**The volume per atom and transverse speed of sound of crystals that contain phosphorus**

In the following table you will find 10 crystals that contain phosphorus together with their volume per atom and transverse speed of sound. All of these numbers were calculated with LDA in CP2K 2026.2.

| crystal | volume per atom (Å³) | transverse speed of sound (km/s) |
|---|---|---|
| GaIn2Bi2P (I-4m2) | 30.4 | 1.8 |
| GaIn2Sb2P (I-4m2) | 28.7 | 2.3 |
| GaIn2As2P (I-4m2) | 24.9 | 2.5 |
| GaIn3P4 (P-43m) | 23.5 | 2.8 |
| Al6SbAs4P (C222) | 22.8 | 3.3 |
| Al4SbAsP2 (Pmm2) | 22.5 | 3.5 |
| AlGa2SbP2 (P3m1) | 22.4 | 3.1 |
| Ga3AsP2 (P3m1) | 20.5 | 3.4 |
| BPS4 (I-4) | 17.8 | 3.4 |
| YScP2O8 (I-4m2) | 10.8 | 4.3 |

A higher transverse speed of sound usually goes with a smaller volume per atom here. Al4SbAsP2 and Ga3AsP2 go against this: with 3.5 km/s against 3.4 km/s, Al4SbAsP2 has the higher transverse speed of sound, while its volume per atom (22.5 Å³) is larger than that of Ga3AsP2 (20.5 Å³). The transverse speed of sound ranges from 1.8 km/s for GaIn2Bi2P to 4.3 km/s for YScP2O8.